Band gap and lattice parameter a for a set of crystals of space group Fm-3m that contain zinc

For 8 crystals of space group Fm-3m that contain zinc, the band gap and lattice parameter a were computed with PBEsol, using SIESTA. The results are given in the table.

```
crystal    band gap (eV)  a (Å)
Li3Zn                0.0  6.270
ZnPb3                0.0  7.582
Sr2ZnReO6            0.0  7.910
Sr2ZnWO6             2.9  7.940
HfZnF6               6.7  8.029
Ba2ZnReO6            0.0  8.074
Ba2ZnWO6             3.0  8.104
Cs2MgZnF6            5.5  8.395
```

Crystals with a larger band gap mostly have a larger lattice parameter a as well, though this is a tendency and not a strict rule. Compare Sr2ZnWO6 with Ba2ZnReO6. Although Sr2ZnWO6 has the larger band gap (2.9 eV versus 0.0 eV), its lattice parameter a of 7.940 Å is smaller than the 8.074 Å of Ba2ZnReO6. The same kind of deviation appears when HfZnF6 is compared with Ba2ZnWO6. The band gap is larger for HfZnF6 than for Ba2ZnWO6, at 6.7 eV and 3.0 eV respectively, whereas the lattice parameter a is smaller for HfZnF6 than for Ba2ZnWO6, at 8.029 Å against 8.104 Å.